## Volume per atom, formation energy and density in a set of crystals of space group R-3m that contain molybdenum

I calculated the volume per atom, formation energy and density of 8 crystals of space group R-3m that contain molybdenum with PET-OMat-S in UPET 0.3.1 and list the results in the table below. The mean atomic mass is taken from the formula of each crystal and does not come from the computations.

| crystal | mean atomic mass (u) | volume per atom (Å³) | formation energy (eV/atom) | density (g/cm³) |
|---|---|---|---|---|
| V3Mo2N5 | 41 | 9.334 | -0.70 | 7.4 |
| HfMoC2 | 75 | 11.317 | -0.52 | 10.9 |
| TiMoC2 | 42 | 10.247 | -0.48 | 6.8 |
| ZrMoC2 | 53 | 11.523 | -0.48 | 7.6 |
| CrMoN2 | 44 | 9.428 | -0.32 | 7.7 |
| TaMo | 138 | 16.890 | -0.11 | 13.6 |
| W4Mo | 166 | 16.094 | -0.01 | 17.2 |
| Ru3Mo2 | 99 | 14.605 | 0.13 | 11.3 |

In general, the mean atomic mass is higher where the density is higher, although the trend is not strict. An exception is found for V3Mo2N5 and TiMoC2: the density of V3Mo2N5 is higher (7.4 g/cm³ against 6.8 g/cm³), yet its mean atomic mass is lower (41 u against 42 u). Density is the mean atomic mass divided by the volume per atom. Thus TiMoC2, with a volume per atom of 10.247 Å³ against 9.334 Å³ for V3Mo2N5, ends up less dense although its atoms are heavier. The series TiMoC2 6.8 g/cm³, ZrMoC2 7.6 g/cm³, HfMoC2 10.9 g/cm³ shows a steady rise in density from one member to the next. In terms of density, W4Mo (17.2 g/cm³) and TiMoC2 (6.8 g/cm³) mark the two ends of the set.